Calculations with revPBE, run in GPAW, supply the ionisation energy, band gap and electron affinity of the 6 sheets that contain sulfur in the table. We take the geometries from an earlier relaxation with PBE+D3(BJ).

```
crystal            form  ionisation energy (eV)  band gap (eV)  electron affinity (eV)
ZrSnS4         2 layers                   6.482           0.16                    6.32
ZrSeS      single layer                   6.396           0.85                    5.55
ZrHf3S8        2 layers                   6.275           1.12                    5.16
Hf2TiSnS8  single layer                   6.240           0.60                    5.64
MoS2       single layer                   5.866           1.77                    4.10
PtSeS          2 layers                   4.588           0.42                    4.16
```

Of all entries, MoS2 shows the largest band gap (1.77 eV), while ZrSnS4 shows the smallest (0.16 eV). The band gap and the electron affinity mostly move in opposite directions in this table. Compare ZrSeS with PtSeS: the band gap of ZrSeS, 0.85 eV, exceeds that of PtSeS, 0.42 eV, yet the electron affinity of ZrSeS, 5.55 eV, is larger than the 4.16 eV of PtSeS.